Nitrogen vacancies: maximum shift of a host atom and density of states near the Fermi level

The table below lists the maximum shift of a host atom and density of states near the Fermi level of 13 nitrogen vacancies, all calculated with PBEsol in VASP 6.6.1.

| crystal | crystal structure | defect | max. shift of a host atom (Å) | DOS within 0.4 eV of the Fermi level (states/eV per atom) |
|---|---|---|---|---|
| YIn3N4 | Pm-3m | N vacancy (next to 4 In and 2 Y), cell of 31 atoms | 0.1 | 0.14 |
| AlGaAsN | P3m1 | N vacancy (next to 1 Al and 3 Ga), cell of 31 atoms | 0.2 | 0.14 |
| ZrHf2CN2 | P3m1 | N vacancy (next to 6 Hf), cell of 23 atoms | 0.0 | 0.28 |
| Zr4Hf2CN5 | P3m1 | N vacancy (site 5 of 5), cell of 35 atoms | 0.1 | 0.28 |
| ZrTiCN | P4/mmm | N vacancy, cell of 31 atoms | 0.2 | 0.29 |
| Ti2CN | P-3m1 | N vacancy (site 2 of 2), cell of 47 atoms | 0.1 | 0.30 |
| HfTiN2 | P-6m2 | N vacancy, cell of 35 atoms | 0.1 | 0.31 |
| HfTi2N3 | P-3m1 | N vacancy (next to 6 Ti), cell of 23 atoms | 0.1 | 0.41 |
| Zr2Ti3N5 | C2/m | N vacancy (next to 2 Ti and 4 Zr), cell of 29 atoms | 0.1 | 0.41 |
| HfMoN2 | P-6m2 | N vacancy (next to 3 Hf and 2 Mo), cell of 31 atoms | 0.1 | 0.42 |
| MoN | P6_3mc | N vacancy (site 2 of 2), cell of 31 atoms | 0.1 | 0.42 |
| Zr2AlN | P6_3/mmc | N vacancy, cell of 31 atoms | 0.1 | 0.50 |
| CrMoN2 | P3m1 | N vacancy (site 4 of 4), cell of 31 atoms | 0.1 | 0.55 |

Knowing the density of states near the Fermi level of a crystal here tells us little about its maximum shift of a host atom. If we split the table, the 3 crystals that contain molybdenum come to a mean density of states near the Fermi level of 0.46 states/eV per atom, compared with 0.31 states/eV per atom for the others.